### Crystals of space group P3m1 and their computed minimum direct gaps

Below are minimum direct gaps of 15 crystals of space group P3m1. They come from LDA calculations run in ABINIT 10.8.3. These calculations start from structures already relaxed with r2SCAN. Unlike the other columns, the mean atomic mass follows from the formula and was not calculated.

| crystal | minimum direct gap (eV) | mean atomic mass (u) |
|---|---|---|
| Cd3SeS2 | 0.45 | 80.05 |
| SrGaSnH | 0.37 | 69.27 |
| Zn3SeS2 | 1.33 | 56.54 |
| YSc3In4N8 | 1.06 | 49.69 |
| Sc3GaIn4N8 | 0.87 | 48.50 |
| Y3ScO6 | 4.07 | 40.77 |
| Ga2InBN4 | 1.04 | 40.14 |
| YGa2BN4 | 1.78 | 36.90 |
| Mg3SeS2 | 2.50 | 36.00 |
| Si7Ge | 0.98 | 33.65 |
| ScGa2BN4 | 2.53 | 31.41 |
| GaAlN2 | 2.94 | 31.18 |
| TiSiC2 | 1.31 | 24.99 |
| SiC | 3.07 | 20.05 |
| AlBN2 | 4.52 | 16.45 |

The largest minimum direct gap belongs to AlBN2. The smallest belongs to SrGaSnH. Crystals with a higher mean atomic mass mostly have a smaller minimum direct gap. One exception involves Y3ScO6 and TiSiC2. Of the two, Y3ScO6 has the higher mean atomic mass, 40.77 u to 24.99 u. Its minimum direct gap, at 4.07 eV, is larger than the 1.31 eV of TiSiC2.